**Calculated values of minimum direct gap and ionisation energy for films with (11-20) faces**

The minimum direct gap and ionisation energy of 9 films with (11-20) faces are listed in the table below. All values were calculated with WC in PySCF. The crystal structures had previously been relaxed with PBE.

| crystal | crystal structure | film | minimum direct gap (eV) | ionisation energy (eV) |
|---|---|---|---|---|
| AlInP2(11-20) | – | 8 Å, P at the surface | 1.72 | 5.58 |
| Cd2TeSe(11-20) | P3m1 | 4.5 Å | 2.29 | 5.56 |
| InP(11-20) | wurtzite | 8.4 Å | 1.43 | 5.42 |
| CsKBr2(11-20) | R-3m | 7.4 Å | 3.53 | 5.22 |
| Al2In2SbP3(11-20) | – | 8 Å, Sb at the surface | 1.38 | 5.12 |
| Al5B5As8P2(11-20) | – | 9 Å, P at the surface | 0.78 | 5.04 |
| AlBAs2(11-20) | – | 9 Å, As at the surface | 0.83 | 4.93 |
| InBP2(11-20) | P3m1 | 7.3 Å | 0.98 | 4.89 |
| Al5B5Sb2As8(11-20) | – | 9 Å, Sb at the surface | 0.76 | 4.76 |

The highest ionisation energy in the table is found for AlInP2(11-20) (5.58 eV), and the lowest ionisation energy for Al5B5Sb2As8(11-20) (4.76 eV). Crystals with a larger minimum direct gap tend to have a higher ionisation energy as well. An exception to this tendency is provided by CsKBr2(11-20) and AlInP2(11-20): CsKBr2(11-20) has the larger minimum direct gap of the two (3.53 eV against 1.72 eV), yet its ionisation energy (5.22 eV) is lower than that of AlInP2(11-20) (5.58 eV). For the remaining crystals the mean ionisation energy is 5.38 eV, whereas for the 4 crystals that contain boron it is 4.90 eV.